In CP2K 2026.2, we ran LDA calculations on 6 films that contain oxygen. The table holds the resulting band gap and ionisation energy. The structures used here come from an earlier relaxation with PBE, not with the method of the present calculations.

| crystal | crystal structure | film | band gap (eV) | ionisation energy (eV) |
|---|---|---|---|---|
| LaInCu2O4(010) | C2/m | 5.5 Å | 0.909 | 4.3 |
| ZnO(110) | zinc blende | 4.9 Å | 1.512 | 6.3 |
| ZrSO(100) | P4/nmm | 3.6 Å | 1.935 | 6.7 |
| ScInO3(0001) | R-3 | 19.4 Å | 2.711 | 6.5 |
| SiO2(010) | Pna2_1 | 10.7 Å | 4.324 | 8.4 |
| CO2(100) | P4_12_12 | 6.1 Å | 4.895 | 9.7 |

The band gap ranges from 0.909 eV for LaInCu2O4(010) to 4.895 eV for CO2(100). Crystals with a higher ionisation energy tend to have a larger band gap as well. ZrSO(100) and ScInO3(0001) go against this tendency. The ionisation energy is 6.7 eV for ZrSO(100) and 6.5 eV for ScInO3(0001), so it is higher for ZrSO(100), but the band gap of ZrSO(100) is smaller: 1.935 eV compared with 2.711 eV.